Density of states near the Fermi level and maximum atomic spin moment computed for crystals of space group F-43m

The table lists density of states near the Fermi level and maximum atomic spin moment for 10 crystals of space group F-43m, calculated with WC in FLEUR MaX-R8.1. Before these calculations, each structure was relaxed with PBEsol. The mean atomic mass column comes from the formula alone.

\begin{tabular}{lrrr}
\hline
crystal & mean atomic mass (u) & DOS within 0.2 eV of the Fermi level (states/eV per atom) & max. spin moment of an atom (μB) \\
\hline
MnCoRuSi & 60.8 & 0.5 & 2.840 \\
GdInPt4 & 175.4 & 0.6 & 6.904 \\
GdMgIr4 & 158.4 & 0.9 & 6.946 \\
AlCoNiRu & 61.4 & 1.0 & 0.937 \\
AlNiRhRu & 72.4 & 1.3 & 0.273 \\
AlCo4W & 74.4 & 1.4 & 0.000 \\
TiNbCo4 & 62.8 & 1.5 & 0.000 \\
Co4WMo & 85.9 & 1.7 & 0.228 \\
NbCo4W & 85.4 & 1.7 & 0.000 \\
TiCo4W & 77.9 & 1.7 & 0.000 \\
\hline
\end{tabular}

A larger maximum atomic spin moment tends to go with a lower density of states near the Fermi level, with some exceptions. Compared with AlCo4W, Co4WMo has the larger maximum atomic spin moment (0.228 μB against 0.000 μB), yet its density of states near the Fermi level of 1.7 states/eV per atom is higher than the 1.4 states/eV per atom of AlCo4W. The tendency fails for GdMgIr4 and MnCoRuSi too: although the maximum atomic spin moment of GdMgIr4 (6.946 μB) is larger than that of MnCoRuSi (2.840 μB), its density of states near the Fermi level (0.9 states/eV per atom) is higher than that of MnCoRuSi (0.5 states/eV per atom). For the 7 crystals that contain cobalt, the maximum atomic spin moment averages 0.572 μB. The remaining crystals average 4.708 μB.

Some of these crystals exist only on paper, and calculations of this kind do not show which can be made.